Birefringence, electronic permittivity and density for a set of crystals that contain oxygen

I ran LDA calculations in VASP 6.6.1 for 8 crystals that contain oxygen. The table gives the resulting birefringence, electronic permittivity and density for each of them.

```
crystal,structure,"birefringence, extraordinary less ordinary index",electronic relative permittivity,density (g/cm³)
SiO2,P4_32_12,-0.0046,2.315,2.4
NaLi3O2,Pn-3m,0.0000,2.917,2.2
HfO2,I4_1/amd,-0.0270,4.165,8.6
LuAl2GaO6,R3,-0.0533,3.879,6.8
Sr2ZrTiO6,P4mm,-0.0662,5.179,5.3
SiO2,fluorite,0.0000,4.244,4.3
TiO2,Fd-3m,0.0000,3.246,1.9
SiO2,rutile,0.0485,3.421,4.3
```

Crystals with a higher density mostly have a higher electronic permittivity as well. Compare SiO2 (P4_32_12) with TiO2: with density values of 2.4 g/cm³ and 1.9 g/cm³, the density of SiO2 (P4_32_12) is higher. Its electronic permittivity, however, is lower, at 2.315 against 3.246.